Listed below are 11 crystals that contain silicon together with their maximum atomic spin moments, as calculated with PBE in VASP. Unlike the other columns, the mean atomic mass is not calculated but read off from the formula.

```
crystal              max. spin moment of an atom (μB)  mean atomic mass (u)
YMn3Si2 (P6/mmm)                                 1.93                    52
ErFeNiSi2 (I-4m2)                                2.55                    68
La2Ni3RuSi4 (P4mm)                               0.00                    67
TaFe6Si6 (P6/mmm)                                1.23                    53
V2Cr3Si3 (Ibam)                                  0.00                    43
MnFe4SiB2 (I4/mcm)                               2.15                    41
Co3Mo2Si (P6_3/mmc)                              0.00                    66
InCoNi21Si6 (F-43m)                              2.04                    54
Cr9FeSi6 (I4/m)                                  1.26                    43
LaVRe2Si (C2/m)                                  1.25                   118
Lu2Fe2CoSi5 (Ibam)                               0.00                    66
```

The mean atomic mass does not follow the maximum atomic spin moment in any recognisable way across this set. TaFe6Si6 and LaVRe2Si have almost equal maximum atomic spin moment, 1.23 μB and 1.25 μB, yet their mean atomic mass is quite different: 53 u for the first and 118 u for the second.